**Computed mean nearest-neighbour distance, elastic constant C13, bulk modulus and elastic constant C33 of crystals that contain aluminium**

Using GFN1-xTB in tblite 0.8.0, we computed the mean nearest-neighbour distance, elastic constant C13, bulk modulus and elastic constant C33 of 17 crystals that contain aluminium. The table summarizes these results.

<table>
<tr><th>crystal</th><th>mean nearest-neighbour distance (Å)</th><th>C13 (GPa)</th><th>bulk modulus (GPa)</th><th>C33 (GPa)</th></tr>
<tr><td>AlB3P2N2 (R3m)</td><td>1.82</td><td>84</td><td>173</td><td>371.1</td></tr>
<tr><td>AlB4As4N (R3m)</td><td>1.94</td><td>51</td><td>145</td><td>329.2</td></tr>
<tr><td>AlGa3O6 (R3)</td><td>1.93</td><td>79</td><td>138</td><td>219.8</td></tr>
<tr><td>AlGa2In3P6 (P3m1)</td><td>2.48</td><td>42</td><td>70</td><td>145.5</td></tr>
<tr><td>Al3As2P (P6_3mc)</td><td>2.39</td><td>36</td><td>68</td><td>137.0</td></tr>
<tr><td>Al4AsP2N (R3m)</td><td>2.25</td><td>40</td><td>71</td><td>131.8</td></tr>
<tr><td>Al2GaIn3P6 (P3m1)</td><td>2.47</td><td>44</td><td>69</td><td>130.9</td></tr>
<tr><td>GaAl3As4 (P3m1)</td><td>2.43</td><td>35</td><td>65</td><td>129.7</td></tr>
<tr><td>Al4Ga2As5N (P3m1)</td><td>2.31</td><td>39</td><td>68</td><td>127.5</td></tr>
<tr><td>Al2Ga4As5N (P3m1)</td><td>2.35</td><td>35</td><td>65</td><td>125.8</td></tr>
<tr><td>Al4GaAs4P (R3m)</td><td>2.41</td><td>38</td><td>65</td><td>120.1</td></tr>
<tr><td>Al3Ga3SbAs5 (P3m1)</td><td>2.45</td><td>36</td><td>61</td><td>109.1</td></tr>
<tr><td>AlGa4As5 (R3m)</td><td>2.47</td><td>32</td><td>57</td><td>105.9</td></tr>
<tr><td>Al5AsP4 (I-4m2)</td><td>2.40</td><td>53</td><td>69</td><td>100.7</td></tr>
<tr><td>AlGa2As3 (I-4m2)</td><td>2.46</td><td>46</td><td>59</td><td>83.6</td></tr>
<tr><td>Al2InAsP2 (I-4m2)</td><td>2.41</td><td>58</td><td>69</td><td>82.3</td></tr>
<tr><td>Al3Ga2As4N (I-4m2)</td><td>2.32</td><td>49</td><td>63</td><td>71.5</td></tr>
</table>

Crystals with a higher bulk modulus tend to have a higher elastic constant C13. The trend is not strict. Compare Al3As2P with AlGa2As3. The bulk modulus is higher for Al3As2P (68 GPa against 59 GPa). The elastic constant C13 is lower for Al3As2P (36 GPa against 46 GPa).